## Volume per atom, density and Fermi velocity for a set of crystals with the antifluorite structure

We report here the volume per atom, density and Fermi velocity of 9 crystals with the antifluorite structure, each calculated with rSCAN in GPAW.

```
crystal  volume per atom (Å³)  density (g/cm³)  mean Fermi velocity (×10⁵ m/s)
In2Ag                   24.04              7.8                           13.04
In2Pd                   21.74              8.6                           12.25
In2Pt                   21.83             10.8                           12.00
Ga2Pt                   17.37             10.7                           11.39
Cd2Pt                   21.57             10.8                           11.24
Al2Pd                   17.15              5.2                           11.06
Zn2Pt                   17.07             10.6                           11.03
Cu2Ge                   14.85              7.4                           10.81
Al2Pt                   17.19              8.0                           10.48
```

A larger volume per atom is, for most entries, accompanied by a higher Fermi velocity. One departure from this trend involves Al2Pt and Zn2Pt: although the volume per atom of Al2Pt is larger (17.19 Å³ versus 17.07 Å³), its Fermi velocity, 10.48 ×10⁵ m/s, is lower than that of Zn2Pt, 11.03 ×10⁵ m/s.

Of the crystals in the table, 3 contain indium. Their mean volume per atom is 22.54 Å³, whereas that of the others is 17.53 Å³. At 24.04 Å³, the volume per atom of In2Ag is the largest in the table. That of Cu2Ge, 14.85 Å³, is the smallest.